Calculated minimum optical phonon frequency and Young's modulus of crystals of space group Imm2

I calculated the minimum optical phonon frequency and Young's modulus for 6 crystals of space group Imm2 with PET-MAD-S 1.6, using UPET, and list the results below. Note on the table: the mean atomic mass is taken from the formula and is not a calculated quantity.

```
crystal	mean atomic mass (u)	min. optical phonon at Γ (cm⁻¹)	Young's modulus (GPa)
Al2InAsP2	50.9	74.8	97
ZnCd4Te5	115.3	28.0	38
Ta2AsP	116.9	121.5	262
Zr3Hf3N8	65.8	78.5	266
Ga5Sb2As2P	77.3	57.8	94
CaSi6N8	21.4	73.6	237
```

Of all entries, Zr3Hf3N8 shows the highest Young's modulus (266 GPa) and ZnCd4Te5 the lowest (38 GPa). Where the minimum optical phonon frequency is higher, the Young's modulus tends to be higher too. Al2InAsP2 and CaSi6N8 go against this: Al2InAsP2 has the higher minimum optical phonon frequency of the two (74.8 cm⁻¹ against 73.6 cm⁻¹), yet its Young's modulus is lower (97 GPa against 237 GPa). Al2InAsP2 and CaSi6N8 have nearly the same minimum optical phonon frequency (74.8 cm⁻¹ and 73.6 cm⁻¹) but clearly different Young's modulus (97 GPa and 237 GPa).